We ran vdW-DF calculations in SIESTA 5.4.2 for 8 films that contain silicon. The table gives the resulting electron affinity, minimum direct gap and ionisation energy for each of them. All calculations start from structures relaxed beforehand with PBEsol.

```
crystal	crystal structure	film	electron affinity (eV)	minimum direct gap (eV)	ionisation energy (eV)
SiGeO4(100)	P2_1	4.4 Å	4.257	4.2	8.4
MgSiO3(100)	C2/m	12.3 Å	3.087	4.9	7.8
SiGe3F(010)	–	13 Å, H-capped, F at the surface	6.775	0.4	7.1
SiGe3Cl(010)	–	13 Å, H-capped, Cl at the surface	5.406	0.4	5.8
SiGe3Br(010)	–	13 Å, H-capped, Br at the surface	4.889	0.4	5.3
Si2Sn(100)	Imma	8.1 Å, H-capped	3.800	0.9	4.7
SiGe4(100)	C2/m	17.2 Å, H-capped	3.764	1.1	4.6
SiGe3H(010)	–	13 Å, H-capped, H at the surface	3.968	0.5	4.5
```

In most cases, the crystal with the larger minimum direct gap has the smaller electron affinity. This does not hold for SiGeO4(100) and Si2Sn(100). The minimum direct gap of SiGeO4(100) is larger (4.2 eV against 0.9 eV), but its electron affinity of 4.257 eV is larger than the 3.800 eV of Si2Sn(100).